# Calculated volume per atom and Young's modulus for crystals of two elements

Calculations with SCAN in VASP 6.6.1 give the volume per atom and Young's modulus of the 17 crystals of two elements shown in the table.

| crystal | volume per atom (Å³) | Young's modulus (GPa) |
|---|---|---|
| InS (rock salt) | 22.23 | 34.87 |
| TaC (rock salt) | 10.98 | 568.14 |
| SnSe (rock salt) | 27.02 | 80.40 |
| ZrC (rock salt) | 13.03 | 413.03 |
| ZrN (rock salt) | 12.05 | 390.75 |
| CsI (rock salt) | 58.34 | 12.21 |
| VC (rock salt) | 8.90 | 599.60 |
| InN (rock salt) | 12.58 | 284.22 |
| HfN (rock salt) | 11.35 | 423.36 |
| LiF (rock salt) | 7.84 | 148.31 |
| CaCl2 (fluorite) | 24.84 | 30.90 |
| ZnO (zinc blende) | 11.79 | 147.31 |
| SiSn (zinc blende) | 27.26 | 103.69 |
| TiO2 (P4_2/mnm) | 10.41 | 282.88 |
| CoSi2 (fluorite) | 12.40 | 170.78 |
| GaAu3 (Cu3Au type) | 16.69 | 8.09 |
| SiGe (zinc blende) | 21.33 | 152.07 |

Reading down the Young's modulus column, the highest value is that of VC, 599.60 GPa, and the lowest value is that of GaAu3, 8.09 GPa. As a rule, though not without exception, a crystal with a larger volume per atom has a lower Young's modulus.

An exception: ZrC has a larger volume per atom than LiF (13.03 Å³ and 7.84 Å³), but the Young's modulus of ZrC, 413.03 GPa, is higher than that of LiF, 148.31 GPa. Split the table into the 3 crystals that contain carbon and the rest. The mean Young's modulus is 526.92 GPa for the first group and 162.13 GPa for the second.